# Table of bulk modulus, volume per atom and Young's modulus for crystals that contain nitrogen

Each of the 20 crystals that contain nitrogen in this table comes with its bulk modulus, volume per atom and Young's modulus, as calculated with SevenNet-0 in SevenNet.

```
crystal	structure	bulk modulus (GPa)	volume per atom (Å³)	Young's modulus (GPa)
B2PN	P3m1	237	8.7	214.5
Al2InB3N6	P3m1	194	9.0	205.1
Nb3Mo2C2N3	Amm2	281	11.0	334.2
Ta3Nb2N5	P-6m2	333	11.0	396.6
TaNb5C3N3	Cm	296	11.2	300.7
AlGaN2O8	C2	37	11.2	55.8
ZrHfTaN3	P3m1	303	11.6	215.3
Ta5NbN6	P-6	299	11.6	224.1
Ta2NbN3	P3	292	11.6	221.2
V4N	Pm-3m	323	11.7	170.1
GaN	zinc blende	183	11.7	221.0
ZrHf2NbN4	P4/mmm	287	11.7	249.6
MgGeN2	I-42d	148	12.1	186.5
Mg2SiSnN4	Pc	142	12.6	186.8
WMoSiN	Pmm2	263	13.2	145.4
SiGe3N4O2	P1	84	13.7	145.3
TaNbN	P3m1	257	13.7	214.3
Nb6CN2	P312	269	14.0	192.4
Na2PNO6	Pm	15	14.6	16.5
RbTaN2	R-3m	139	15.0	159.2
```

The Young's modulus generally follows the bulk modulus. Crystals with a higher bulk modulus mostly show a higher Young's modulus, even if not all of them do. The trend does not hold for V4N and GaN. With 323 GPa against 183 GPa, V4N is the one whose bulk modulus is higher, but its Young's modulus is lower (170.1 GPa against 221.0 GPa). Ta3Nb2N5 has the highest Young's modulus in the table, at 396.6 GPa, and Na2PNO6 the lowest, at 16.5 GPa. On average, the Young's modulus is 72.5 GPa for the 3 crystals that contain oxygen and 225.7 GPa for the others.